**Computed lattice parameter c and volume per atom across crystals of space group I4/mmm that contain fluorine**

For 9 crystals of space group I4/mmm that contain fluorine, the table gives lattice parameter c and volume per atom. The values come from PBE+U calculations that I run in SIESTA. Unlike the other columns, the mean atomic mass follows directly from the formula.

| crystal | c (Å) | mean atomic mass (u) | volume per atom (Å³) |
|---|---|---|---|
| K2MgF4 | 13.271 | 25.5 | 15.447 |
| K2MnF4 | 13.335 | 29.9 | 16.986 |
| K2NiF4 | 13.172 | 30.4 | 15.562 |
| K2CoF4 | 13.068 | 30.4 | 15.906 |
| NbCrF6 | 8.707 | 32.4 | 17.965 |
| Rb3CrF6 | 9.469 | 42.2 | 19.796 |
| Rb3MnF6 | 9.898 | 42.5 | 19.259 |
| Rb3YF6 | 9.613 | 45.9 | 23.720 |
| Rb3RuF6 | 9.620 | 47.1 | 20.337 |

The mean atomic mass and the lattice parameter c mostly run against each other. A higher mean atomic mass usually comes with a smaller lattice parameter c. Compare Rb3RuF6 with NbCrF6. The mean atomic mass is 47.1 u for Rb3RuF6 and 32.4 u for NbCrF6. The lattice parameter c is 9.620 Å and 8.707 Å. So Rb3RuF6 has the higher mean atomic mass and yet the larger lattice parameter c.